Calculated elastic constant C11 and Debye temperature of crystals of three elements

The table below gives calculated values of the elastic constant C11 and Debye temperature for 17 crystals of three elements. All calculations used r2SCAN as implemented in the unnamed plane-wave code.

| crystal | C11 (GPa) | elastic Debye temperature (K) |
|---|---|---|
| K2SeBr6 (Fm-3m) | 22.4 | 152.0 |
| KMgBi (P4/nmm) | 53.2 | 183.4 |
| NaBiSe2 (R-3m) | 80.9 | 219.1 |
| LaAlGe (I4_1md) | 109.5 | 346.6 |
| Ga3BiAs2 (I-4m2) | 114.2 | 272.3 |
| GaInP2 (R3m) | 137.0 | 360.7 |
| TiAlCu (I4mm) | 184.2 | 493.9 |
| ScInN2 (P-3m1) | 228.3 | 472.6 |
| TaRuGe (P4/nmm) | 237.9 | 318.1 |
| Ta2AsP (P-6m2) | 286.6 | 421.7 |
| NbPO5 (P4/nmm) | 316.8 | 563.6 |
| ThAl4C4 (I4/m) | 331.0 | 632.4 |
| AlGa5N6 (R3) | 369.7 | 670.8 |
| ZrMoN2 (P-6m2) | 498.5 | 627.7 |
| ZrMo3N4 (P-6m2) | 554.1 | 624.0 |
| Ta2NbN3 (R32) | 657.5 | 660.0 |
| Ta4NbN5 (P-6m2) | 669.1 | 642.9 |

The Debye temperature ranges from 152.0 K for K2SeBr6 to 670.8 K for AlGa5N6. Across the table, elastic constant C11 and Debye temperature broadly rise together. For TaRuGe and GaInP2, the trend does not hold: the elastic constant C11 is 237.9 GPa for TaRuGe and 137.0 GPa for GaInP2, whereas the Debye temperature is 318.1 K and 360.7 K, respectively, so the Debye temperature of TaRuGe is lower. Of the crystals in the table, 3 contain bismuth. Their mean Debye temperature is 224.9 K, whereas that of the others is 499.1 K.